Net spin moment per atom and degree of spin polarisation near the Fermi level of crystals that contain selenium

Calculated net spin moment per atom and degree of spin polarisation near the Fermi level for 15 crystals that contain selenium. Method PBE, program CP2K 2026.2. Before the runs, all structures had been relaxed with PBE+D3(BJ). Note on mean atomic mass: derived from the formula only.

```
crystal     structure  net moment per atom (μB)  degree of spin polarisation (%)  mean atomic mass (u)
TiPt2Te5Se       P3m1                      0.05                               60                 128.3
VTeSe           P-6m2                      0.29                               36                  85.8
VSnSe4          P-3m1                      0.19                               69                  80.9
LiV3Se6         P-3m1                      0.08                                2                  63.4
HfVSe4           C2/m                      0.19                               71                  90.9
HfVPtSe6         P3m1                      0.14                               65                  99.8
VMoSe4          P-6m2                      0.15                               35                  77.1
HfTaVSe6           R3                      0.20                               50                  98.2
VSn2Se6         P-3m1                      0.13                               69                  84.7
NbReSe3S         P3m1                      0.04                               10                  91.3
VSnSe2S2        P-3m1                      0.17                               77                  65.3
NbVSe2S2        P-6m2                      0.14                               28                  61.0
VSe2        CdI2 type                      0.20                                1                  69.6
VMoSeS3          P3m1                      0.13                               51                  53.7
ReTeSe          P-6m2                      0.11                               16                 130.9
```

Degree of spin polarisation near the Fermi level versus net spin moment per atom: no discernible pattern. Averaged over the 3 crystals that contain tin, the degree of spin polarisation near the Fermi level is 72 %. Over the rest it is 35 %.